**Table of films with (0001) faces with density of states near the Fermi level and work function**

Here we collect density of states near the Fermi level and work function of 7 films with (0001) faces, each value calculated with HSE06 using the unnamed plane-wave code. Before these calculations, another method, r2SCAN, relaxes the crystal structures.

```
crystal         crystal structure    film  DOS within 0.2 eV of the Fermi level (states/eV per atom)  work function (eV)
Cu3Ge(0001)              P6_3/mmc  12.5 Å                                                      0.234                4.71
InNi3(0001)              P6_3/mmc   6.2 Å                                                      0.236                4.47
BaMo3Se3(0001)             P6_3/m  11.2 Å                                                      0.299                3.07
BaMo3Te3(0001)             P6_3/m   9.1 Å                                                      0.364                3.26
Cu2Sn3(0001)             P6_3/mmc  12.6 Å                                                      0.420                4.24
Al4CoIr2(0001)               R-3m  13.3 Å                                                      0.438                4.48
Ti4Al3(0001)               P6_3/m  11.2 Å                                                      0.553                4.28
```

Comparing the work function with the density of states near the Fermi level across the table reveals no clear pattern.